Calculated values of the defect formation energy and maximum shift of a host atom are reported for 13 lithium interstitials. SevenNet was used throughout, with SevenNet-0 as the method.

| crystal | crystal structure | defect | defect formation energy (eV) | max. shift of a host atom (Å) |
|---|---|---|---|---|
| Mg4ZnO5 | R-3m | Li interstitial, cell of 41 atoms | 2.748 | 0.322 |
| B4P3N | Pmm2 | Li interstitial, cell of 33 atoms | 1.305 | 0.119 |
| GaN | zinc blende | Li interstitial, cell of 33 atoms | 1.095 | 0.116 |
| SiO2 | P6_322 | Li interstitial, cell of 37 atoms | -0.263 | 0.469 |
| Zn2Ga3InO8 | R-3m | Li interstitial, cell of 29 atoms | -0.347 | 0.283 |
| Ge | P6_3/mmc | Li interstitial, cell of 33 atoms | -0.494 | 0.049 |
| GaInSb2 | P-4m2 | Li interstitial, cell of 33 atoms | -0.550 | 0.059 |
| AlInP2 | R3m | Li interstitial, cell of 29 atoms | -0.687 | 0.081 |
| AlCuTe2 | R3m | Li interstitial, cell of 29 atoms | -0.929 | 0.068 |
| SnO2 | P4_2/mnm | Li interstitial, cell of 25 atoms | -1.048 | 0.124 |
| BaAl2Se2S2 | Cccm | Li interstitial, cell of 43 atoms | -1.098 | 0.280 |
| ScInSiGeO7 | P1 | Li interstitial, cell of 34 atoms | -1.256 | 0.636 |
| Cs2PtCl6 | Fm-3m | Li interstitial, cell of 37 atoms | -2.425 | 0.515 |

Among the crystals considered, the Li interstitial in ScInSiGeO7 has the largest maximum shift of a host atom, at 0.636 Å, while the smallest maximum shift of a host atom, 0.049 Å, is obtained for the Li interstitial in Ge. The defect formation energy does not vary in any systematic way with the maximum shift of a host atom for these crystals. Averaged over the 5 crystals that contain oxygen, the maximum shift of a host atom is 0.367 Å. For the rest of the table, the average is 0.161 Å. Only neutral defects are treated here. Their energies are referenced to the pure elements, with which atoms are exchanged.